## Table of density of states near the Fermi level, work function and mean nearest-neighbour distance for films that contain niobium

Calculations with PBEsol in GPAW supplied the density of states near the Fermi level, work function and mean nearest-neighbour distance of the 13 films that contain niobium shown in the table.

| crystal | crystal structure | film | DOS within 0.2 eV of the Fermi level (states/eV per atom) | work function (eV) | mean nearest-neighbour distance (Å) |
|---|---|---|---|---|---|
| TiTaNbC3(010) | Imm2 | 6.6 Å | 0.24 | 3.58 | 2.13 |
| NbWMo3C5(010) | – | 14 Å, Nb at the surface | 0.37 | 3.95 | 2.15 |
| NbGaSi2(001) | P2_1 | 15.0 Å | 0.38 | 4.50 | 2.54 |
| Ti2NbN3(001) | I4/mmm | 19.2 Å | 0.43 | 3.26 | 2.09 |
| Hf2NbN3(001) | Immm | 9.5 Å | 0.51 | 3.62 | 2.17 |
| NbW2(10-10) | P-3m1 | 15.6 Å | 0.67 | 4.28 | 2.67 |
| Nb2W5(001) | C2/m | 15.7 Å | 0.67 | 3.96 | 2.68 |
| Nb4GaSe8(001) | F-43m | 5.2 Å | 0.72 | 4.89 | 2.51 |
| NbMo(010) | Cmmm | 18.2 Å | 0.75 | 4.61 | 2.73 |
| Ta3Nb3Ge2C4(10-10) | – | 8 Å, Ge at the surface | 0.75 | 5.07 | 2.26 |
| TaNb(100) | Cmmm | 4.9 Å | 0.86 | 3.74 | 2.72 |
| TiNbGe2(100) | Cmmm | 5.4 Å | 1.05 | 4.19 | 2.62 |
| TiNb(100) | Cmmm | 6.4 Å | 1.38 | 3.56 | 2.73 |

Where the density of states near the Fermi level is higher, the mean nearest-neighbour distance is usually larger too. One departure from the trend concerns Ta3Nb3Ge2C4(10-10) and NbW2(10-10). The density of states near the Fermi level is 0.75 states/eV per atom for Ta3Nb3Ge2C4(10-10) and 0.67 states/eV per atom for NbW2(10-10), while the mean nearest-neighbour distance is 2.26 Å and 2.67 Å respectively, so the mean nearest-neighbour distance of Ta3Nb3Ge2C4(10-10) is smaller. Another counterexample is TiNbGe2(100), whose density of states near the Fermi level is higher than that of NbMo(010) (1.05 states/eV per atom against 0.75 states/eV per atom), while its mean nearest-neighbour distance, at 2.62 Å, is smaller than the 2.73 Å of NbMo(010).